**Crystals of space group P-4m2: volume per atom and density**

Table entries give the volume per atom and density for 8 crystals of space group P-4m2. These values come from PBEsol calculations carried out in VASP. Unlike the other columns, the mean atomic mass comes from the formula alone.

| crystal | mean atomic mass (u) | volume per atom (Å³) | density (g/cm³) |
|---|---|---|---|
| Li2Zn2PN | 31.60 | 12.37 | 4.243 |
| ZrSnO4 | 45.66 | 11.36 | 6.672 |
| Zr2TaNbO8 | 48.69 | 10.68 | 7.573 |
| TaVO4 | 49.31 | 9.81 | 8.351 |
| LiCuPbN2 | 61.14 | 12.80 | 7.932 |
| Al2RuMo5 | 79.35 | 14.70 | 8.960 |
| CdSnSe2 | 97.27 | 32.55 | 4.963 |
| Ti2Pt2SnPb | 135.30 | 19.91 | 11.283 |

Where the volume per atom is larger, the mean atomic mass is mostly higher too. Li2Zn2PN and TaVO4 run against this tendency. Li2Zn2PN has the larger volume per atom (12.37 Å³ against 9.81 Å³), yet its mean atomic mass is lower (31.60 u against 49.31 u). The volume per atom ranges from 9.81 Å³ for TaVO4 to 32.55 Å³ for CdSnSe2. The 3 crystals that contain tin have a mean volume per atom of 21.27 Å³. For the others, the mean is 12.07 Å³.